The ionisation energy, surface energy and minimum direct gap in the following table are calculated values. They were obtained with PBE in VASP for 10 films with (001) faces that contain oxygen.

| crystal | crystal structure | film | ionisation energy (eV) | surface energy (J/m²) | minimum direct gap (eV) |
|---|---|---|---|---|---|
| TiO2(001) | P4_2/mnm | 7.4 Å | 5.684 | 1.57 | 1.587 |
| Al2Ga2SiO8(001) | C2/m | 7.5 Å | 6.622 | 1.33 | 1.531 |
| HfTiO4(001) | P2_1/c | 5.2 Å | 6.699 | 0.99 | 2.925 |
| HfGeO4(001) | I4_1/a | 5.3 Å | 7.356 | 0.87 | 3.509 |
| ZrSiO4(001) | I4_1/a | 13.3 Å | 7.392 | 0.84 | 4.097 |
| SrCuO2(001) | Cmcm | 4.0 Å | 4.217 | 0.76 | 0.508 |
| NaBiO2(001) | C2/c | 7.2 Å | 4.369 | 0.35 | 1.350 |
| Ag2CO3(001) | P2_1/m | 15.0 Å | 6.096 | 0.31 | 0.892 |
| Li2CO3(001) | C2/c | 11.5 Å | 6.042 | 0.17 | 5.145 |
| KClO4(001) | Pnma | 3.7 Å | 7.263 | 0.10 | 5.403 |

As a tendency, a crystal with a larger minimum direct gap also has a higher ionisation energy. Li2CO3(001) and HfTiO4(001) go against this tendency. The minimum direct gap is 5.145 eV for Li2CO3(001) and 2.925 eV for HfTiO4(001), so it is larger for Li2CO3(001), but the ionisation energy of Li2CO3(001) is lower: 6.042 eV compared with 6.699 eV. Of all crystals in the table, ZrSiO4(001) has the highest ionisation energy (7.392 eV), and SrCuO2(001) has the lowest ionisation energy (4.217 eV).